# Crystals with the half-Heusler structure: band gap, effective hole mass and effective electron mass

Table lists 7 crystals with the half-Heusler structure with band gap, effective hole mass and effective electron mass, calculated with PBEsol in Elk. Structures relaxed beforehand with r2SCAN.

| crystal | band gap (eV) | hole mass (mₑ) | electron mass (mₑ) |
|---|---|---|---|
| NbRuBi | 0.401 | 0.7 | 0.3 |
| TaRuP | 0.510 | 0.6 | 0.3 |
| TaRuAs | 0.434 | 0.6 | 0.2 |
| TiIrSb | 0.811 | 0.6 | 0.6 |
| ZrIrSb | 1.398 | 0.3 | 0.4 |
| HfIrSb | 0.915 | 0.3 | 0.2 |
| ScPdP | 0.599 | 0.2 | 0.6 |

In most rows a larger effective hole mass goes with a smaller band gap. ZrIrSb vs ScPdP: the effective hole mass of ZrIrSb is larger (0.3 mₑ vs 0.2 mₑ), its band gap larger (1.398 eV vs 0.599 eV). Contrary to the trend. ZrIrSb has the largest band gap in the table, 1.398 eV. NbRuBi has the smallest, 0.401 eV.